# Computed mean nearest-neighbour distance and Poisson's ratio for a set of crystals that contain boron

For 9 crystals that contain boron, the mean nearest-neighbour distance and Poisson's ratio were calculated with PET-MAD-S 1.6, using UPET. The table collects the results. Unlike the other columns, the mean atomic mass comes from the chemical formula, not from the calculations.

```
crystal      structure  mean nearest-neighbour distance (Å)  mean atomic mass (u)  Poisson's ratio
Al5BP2N4          P3m1                                 1.89                 21.97           0.2495
Ga5BAs2N4         P3m1                                 1.94                 47.11           0.2731
B3SbP2            Imm2                                 2.00                 36.02           0.1677
ZrHfB4            Immm                                 2.05                 52.16           0.1100
B4SbAs2P           R3m                                 2.05                 43.23           0.1700
HfVB2           Pmc2_1                                 2.08                 62.76           0.1535
Ta3VB4              Cm                                 2.11                 79.63           0.1796
HfTiB2          Pmc2_1                                 2.12                 61.99           0.1404
Al3B2Sb3As2        R3m                                 2.37                 61.77           0.2543
```

No clear connection between the Poisson's ratio and the mean atomic mass appears among these crystals. The Poisson's ratio ranges from 0.1100 for ZrHfB4 to 0.2731 for Ga5BAs2N4.